# Crystals of space group R-3m: computed bulk modulus, transverse speed of sound, elastic constant C44 and maximum zone-centre phonon frequency without LO shift

For 14 crystals of space group R-3m, the bulk modulus, transverse speed of sound, elastic constant C44 and maximum zone-centre phonon frequency without LO shift were obtained from PET-OMAD-S calculations carried out in UPET 0.3.1, and the results are compiled below.

| crystal | bulk modulus (GPa) | transverse speed of sound (km/s) | C44 (GPa) | max. phonon at Γ, no LO shift (cm⁻¹) |
|---|---|---|---|---|
| Ba2CuIO2 | 41 | 1.605 | 10.72 | 637.9 |
| CsScSe2 | 42 | 2.263 | 27.85 | 268.8 |
| NaScSe2 | 45 | 2.569 | 25.58 | 279.3 |
| Ti3SiS8 | 52 | 3.120 | 26.64 | 399.5 |
| LiMoSe2 | 65 | 2.276 | 31.88 | 318.5 |
| Cd4TeS3 | 71 | 2.121 | 35.72 | 249.0 |
| TaNbAs2 | 160 | 1.945 | 84.82 | 236.1 |
| NiCu | 190 | 2.835 | 59.58 | 290.5 |
| CoPdO2 | 224 | 3.256 | 53.24 | 690.3 |
| Hf4TaC5 | 245 | 3.580 | 200.14 | 679.6 |
| Zr3Hf2N5 | 251 | 3.767 | 189.07 | 553.2 |
| Zr2Ti4NbN7 | 258 | 4.673 | 189.27 | 604.8 |
| Zr3Nb2N5 | 259 | 4.027 | 186.67 | 550.9 |
| Ti2Ta2VC5 | 273 | 4.286 | 199.24 | 707.5 |

The upper end of the transverse speed of sound range is occupied by Zr2Ti4NbN7 (4.673 km/s) and the lower end by Ba2CuIO2 (1.605 km/s). As a general tendency, crystals whose transverse speed of sound is higher also have a higher bulk modulus.

An exception is provided by NaScSe2 and TaNbAs2: NaScSe2 has the higher transverse speed of sound (2.569 km/s against 1.945 km/s), yet its bulk modulus is lower (45 GPa against 160 GPa). For the 3 crystals that contain zirconium, the transverse speed of sound averages 4.156 km/s, against 2.714 km/s for all other entries.